## Summary of mean nearest-neighbour distance and net spin moment per atom for crystals of four elements

Calculations with PW91, carried out in SIESTA 5.4.2, provide the mean nearest-neighbour distance and net spin moment per atom of the 10 crystals of four elements listed below.

```
crystal    structure  mean nearest-neighbour distance (Å)  net moment per atom (μB)
TiCrCN            Cm                               2.0878                      0.00
LiCr4BiO8      I-4m2                               2.0353                      0.00
LiCr4SbO8      I-4m2                               2.0239                      0.00
AlRuSb2O6       C2/m                               1.9780                      0.06
Hf2TiNbO8         Cm                               1.9524                      0.08
Hf2TiVO8          Cm                               1.9016                      0.08
TiV2WO8           Pm                               1.9193                      0.28
SrLaFeO4        Cmcm                               2.1450                      0.53
LiMnPO4         Pnma                               1.7287                      0.71
CrFeNiCu        P4mm                               2.4718                      0.75
```

Within this set of crystals, the mean nearest-neighbour distance shows no evident dependence on the net spin moment per atom.